Comparing formation energy, Young's modulus and bulk modulus across crystals of space group Cm

This table gives calculated formation energy, Young's modulus and bulk modulus for 7 crystals of space group Cm. All values come from PBE calculations that we run in VASP 6.6.1.

```
crystal	formation energy (eV/atom)	Young's modulus (GPa)	bulk modulus (GPa)
CaMgC4	0.166	45	57
Al2InBi2As	-0.069	57	42
Zn2CdHgS4	-0.554	59	58
ZrTiPb2O6	-2.412	77	101
InP2N3	-0.198	101	99
Zn3Be3Se2S4	-0.832	105	74
Al4GaAsP4	-0.562	116	78
```

The bulk modulus and the formation energy mostly move in opposite directions: a higher bulk modulus usually comes with a lower formation energy. Compared with Zn3Be3Se2S4, InP2N3 goes against the trend. It has a higher bulk modulus, 99 GPa instead of 74 GPa, and still its formation energy of −0.198 eV/atom is higher than the −0.832 eV/atom of Zn3Be3Se2S4. CaMgC4 has the highest formation energy in the table (0.166 eV/atom), and ZrTiPb2O6 has the lowest formation energy (−2.412 eV/atom).